The values in the table were obtained from rev-vdW-DF2 calculations in VASP and cover the lattice parameter a, density and effective hole mass of 10 crystals of space group P-3m1 that contain selenium. No calculation was needed for the mean atomic mass, which followed from the formula.

\begin{tabular}{lrrrr}
\hline
crystal & a (Å) & density (g/cm³) & mean atomic mass (u) & hole mass (mₑ) \\
\hline
WSeS & 3.231 & 8.49 & 98.3 & 0.8 \\
WMoSe4 & 3.302 & 8.02 & 99.3 & 1.0 \\
MoTeSe & 3.418 & 7.32 & 100.8 & 1.3 \\
W2Te3Se & 3.476 & 9.49 & 138.2 & 0.7 \\
ZrSn3Se4S4 & 3.763 & 5.03 & 74.3 & 0.6 \\
Sc2GeSb2Se7 & 3.955 & 5.24 & 79.9 & 0.7 \\
Ca2Bi2Se5 & 4.179 & 5.93 & 99.2 & 0.3 \\
Pb2Bi2Se5 & 4.249 & 7.78 & 136.4 & 0.2 \\
Sr2Bi2Se5 & 4.288 & 6.14 & 109.8 & 0.4 \\
Ba2Bi2Se5 & 4.407 & 6.26 & 120.8 & 0.5 \\
\hline
\end{tabular}

The lattice parameter a and the effective hole mass mostly ran in opposite directions: crystals with a larger lattice parameter a generally showed a smaller effective hole mass. Against this tendency, MoTeSe had a larger lattice parameter a than WSeS (3.418 Å against 3.231 Å) but an effective hole mass that was larger (1.3 mₑ against 0.8 mₑ). Along the series Ca2Bi2Se5 0.3 mₑ, Sr2Bi2Se5 0.4 mₑ, Ba2Bi2Se5 0.5 mₑ, in which one element moved down its group while the rest stayed the same, every step raised the effective hole mass.